For 13 films with (001) faces, the ionisation energy and minimum direct gap were calculated with HSE06@PBE, using GPAW 26.7.0, and are collected in the table that follows. Before these calculations, the structures were relaxed with a different method, PBEsol.

| crystal | crystal structure | film | ionisation energy (eV) | minimum direct gap (eV) |
|---|---|---|---|---|
| ZrO2(001) | I4_1/amd | 5.3 Å | 7.12 | 5.7 |
| YNbO4(001) | P2/c | 10.5 Å | 8.40 | 5.7 |
| LiI(001) | rock salt | 5.9 Å | 6.70 | 5.3 |
| GeO2(001) | Pbcn | 4.8 Å | 9.62 | 5.3 |
| CaMoO4(001) | – | 8 Å, O at the surface | 8.62 | 5.2 |
| HfO2(001) | Pbca | 10.1 Å | 8.38 | 5.1 |
| Na3PSeS3(001) | – | 14 Å, Se at the surface | 6.44 | 3.2 |
| MgZnO2(001) | – | 12 Å, Zn at the surface | 7.22 | 2.9 |
| MgSn2O5(001) | Cmcm | 15.3 Å | 7.88 | 2.8 |
| PbI2(001) | rutile | 11.8 Å | 6.19 | 2.6 |
| Bi2Se3(001) | Pnma | 11.4 Å | 5.75 | 1.8 |
| PdPtSe4(001) | P2_1/c | 5.9 Å | 5.78 | 1.7 |
| Si(001) | C2/m | 20.4 Å, H-capped | 4.93 | 1.4 |

On the whole, crystals with a larger minimum direct gap also have a higher ionisation energy. The tendency does not hold in every case. Compare ZrO2(001) and CaMoO4(001): the former has the larger minimum direct gap (5.7 eV against 5.2 eV), but its ionisation energy is lower (7.12 eV against 8.62 eV).

A further exception should be recorded. Of LiI(001) and MgSn2O5(001), it is LiI(001) that has the larger minimum direct gap (5.3 eV, compared with 2.8 eV for MgSn2O5(001)). Nevertheless, its ionisation energy is lower, with 6.70 eV for LiI(001) and 7.88 eV for MgSn2O5(001). The crystals LiI(001) and CaMoO4(001) have nearly the same minimum direct gap (5.3 eV and 5.2 eV) but clearly different ionisation energies (6.70 eV and 8.62 eV).